Table of crystals that contain silicon with transverse speed of sound, Poisson's ratio, formation energy and mean nearest-neighbour distance

Below are 15 crystals that contain silicon. Their transverse speed of sound, Poisson's ratio, formation energy and mean nearest-neighbour distance were calculated with SevenNet-0. The program was SevenNet 0.13.0.

| crystal | structure | transverse speed of sound (km/s) | Poisson's ratio | formation energy (eV/atom) | mean nearest-neighbour distance (Å) |
|---|---|---|---|---|---|
| SnSiO4 | I4_1/amd | 4.11 | 0.30 | -2.1180 | 1.725 |
| Lu2SiGeO7 | Pm | 2.96 | 0.27 | -2.9722 | 1.772 |
| MgSiO3 | Imm2 | 4.70 | 0.28 | -2.5958 | 1.819 |
| ZrSiS4 | I4_1/amd | 2.87 | 0.34 | -0.9278 | 2.214 |
| Ni2SiGe | Pmn2_1 | 2.11 | 0.40 | -0.4024 | 2.341 |
| CoNiRuSi6 | I4mm | 1.63 | 0.46 | -0.4333 | 2.351 |
| NiPd2PtSi4 | Pm | 1.98 | 0.40 | -0.5567 | 2.402 |
| Si5GeSn2 | Cmm2 | 2.61 | 0.31 | 0.0900 | 2.444 |
| VWSi2 | Pmc2_1 | 2.29 | 0.39 | -0.3693 | 2.446 |
| Si3Ge4Pb | Amm2 | 1.37 | 0.41 | 0.1330 | 2.477 |
| Si5Sn3 | R3 | 1.62 | 0.39 | 0.3063 | 2.489 |
| LaNi2SiGe | I4mm | 2.26 | 0.36 | -0.7644 | 2.515 |
| Ti2TaPd3Si3 | Amm2 | 2.16 | 0.39 | -0.7886 | 2.529 |
| HfTiSi4 | P2/c | 2.92 | 0.33 | -0.5699 | 2.577 |
| CuAgSi4Sb6 | Cm | 1.41 | 0.41 | 0.1591 | 2.609 |

The Poisson's ratio and the transverse speed of sound tend to move in opposite directions. There may be exceptions. Compare Ni2SiGe with Si5Sn3. Ni2SiGe has a Poisson's ratio of 0.40, Si5Sn3 one of 0.39. Still, Ni2SiGe has a higher transverse speed of sound, with 2.11 km/s against 1.62 km/s.

CoNiRuSi6 has the highest Poisson's ratio, with 0.46. Lu2SiGeO7 has the lowest, with 0.27. Take the 3 crystals that contain oxygen. Their Poisson's ratios average 0.28. The remaining crystals average 0.38.